**Calculated effective electron mass and band gap for crystals that contain scandium**

The following effective electron mass and band gap values were obtained from CP2K calculations with LDA. The set comprised 10 crystals that contain scandium. Structural relaxation had been done separately, with PBEsol. Unlike the other columns, the mean atomic mass came directly from the composition.

```
crystal       structure  electron mass (mₑ)  mean atomic mass (u)  band gap (eV)
LaScAlBiO6           Pm               1.007                 51.58            1.8
ScAlGa2In2N6         Cm               0.203                 43.76            1.3
YSc2InN4          I-4m2               0.271                 43.71            0.6
Sc3In2N5           C2/m               0.471                 43.45            1.3
YSc2Ga3N6          P3m1               0.381                 39.34            0.7
ScAlInN3           Imm2               0.515                 38.13            1.8
KSc2AgO4           C2/m               0.544                 37.61            2.3
ScIn2B3N6          P31m               0.534                 32.59            1.7
Sc3Al2InN6         C2/m               0.254                 32.31            0.7
YScAl2N4         P4/mmm               0.249                 30.48            0.3
```

As a rule, where the effective electron mass was larger, the band gap was larger too. Against the tendency, YSc2InN4 shows a larger effective electron mass than ScAlGa2In2N6 (0.271 mₑ vs. 0.203 mₑ), while its band gap is smaller (0.6 eV vs. 1.3 eV). Band gaps from LDA tended to fall short of measured gaps.